Crystals that contain yttrium: formation energy, elastic constant C13, elastic constant C11 and minimum optical phonon frequency

The formation energy, elastic constant C13, elastic constant C11 and minimum optical phonon frequency shown here for 13 crystals that contain yttrium were not measured but calculated, with PET-OMat-S as implemented in UPET.

| crystal | structure | formation energy (eV/atom) | C13 (GPa) | C11 (GPa) | min. optical phonon at Γ (cm⁻¹) |
|---|---|---|---|---|---|
| YFeNiSi2 | I-4m2 | −0.7670 | 99.4 | 241 | 172 |
| YNbN2 | P6_3/mmc | −1.4857 | 117.4 | 408 | 113 |
| Li2YB2C | I4/mmm | −0.2086 | 12.0 | 139 | 110 |
| YScIn2N4 | P4mm | −0.7774 | 122.0 | 302 | 93 |
| YGaPt | P-62m | −1.0948 | 94.0 | 154 | 74 |
| NaYInAg | P4mm | −0.2226 | 20.7 | 45 | 72 |
| YAl2Ga4SbN8 | I-4m2 | −0.5375 | 110.0 | 13 | 66 |
| YMn2Sb2 | P-3m1 | −0.2580 | 32.5 | 82 | 62 |
| YAlP2 | P3m1 | −0.7381 | 48.9 | 82 | 47 |
| Y3Ag4 | R-3 | −0.3264 | 50.3 | 94 | 36 |
| LaYCo6Sn4 | P6/mmm | −0.1452 | 75.6 | 191 | −58 |
| Y4MgScRu2 | R-3m | −0.0871 | 61.1 | 84 | −61 |
| YIn2Ru3 | P6/mmm | 0.0832 | 95.5 | 152 | −103 |

On the whole, the minimum optical phonon frequency decreased as the formation energy increased, so that crystals with a higher formation energy mostly had a lower minimum optical phonon frequency. A comparison of Li2YB2C and YAlP2 gave a contrary result: Li2YB2C had a higher formation energy (−0.2086 eV/atom, against −0.7381 eV/atom for YAlP2), but its minimum optical phonon frequency was higher (110 cm⁻¹, against 47 cm⁻¹). Among the crystals in the table, 3 contain nitrogen. Their mean formation energy was −0.9335 eV/atom, while that of the others was −0.3765 eV/atom. In the table of phonon frequencies, negative values denoted imaginary frequencies, which indicated that the structure was not stable in the form considered.